The table lists the minimum direct gaps of 9 crystals that contain selenium, calculated with revPBE+D3(BJ) in GPAW 26.7.0. The crystal structures had been relaxed with PBE before these calculations. The mean atomic mass in the table was obtained directly from the formula and not from the calculations.

| crystal | structure | mean atomic mass (u) | minimum direct gap (eV) |
|---|---|---|---|
| Na2SeO | P-6m2 | 35 | 0.44 |
| AlInCu2Se4 | P-3m1 | 73 | 0.73 |
| AlAgTeSe | Cc | 85 | 1.10 |
| Zn3CdSe4 | Pmm2 | 78 | 1.00 |
| BeSe | wurtzite | 44 | 4.19 |
| LuAlGa2Se6 | R3 | 82 | 0.35 |
| AlAgSe2 | I-42d | 73 | 1.21 |
| K2SeO | P-6m2 | 43 | 0.53 |
| Ca3Se2S | P-6m2 | 52 | 3.07 |

The minimum direct gap ranged from 0.35 eV for LuAlGa2Se6 to 4.19 eV for BeSe. No clear relation between the mean atomic mass and the minimum direct gap was found in this table.